Calculated band gaps for crystals of space group R-3m

The unnamed code was used with HSE06 to calculate band gaps. The calculations cover 10 crystals of space group R-3m. The table below gives the results. rVV10 was used for an earlier relaxation of the crystal structures. The mean atomic mass is fixed by the composition. The calculations play no part in it.

```
crystal	mean atomic mass (u)	band gap (eV)
GeSnSb4Te8	121	0.49
Sb2Te2Se	116	0.20
PbAs2Te2Se2	110	0.55
Ga2GeTe4	103	0.00
Ga2Te2Se	95	0.00
PbAs2Te2O2	92	0.99
Ge4TeSe3	82	0.24
Sc2TeSe2	75	1.80
ZnCl2	45	5.49
C	12	0.00
```

The band gap does not follow the mean atomic mass in any clear way here.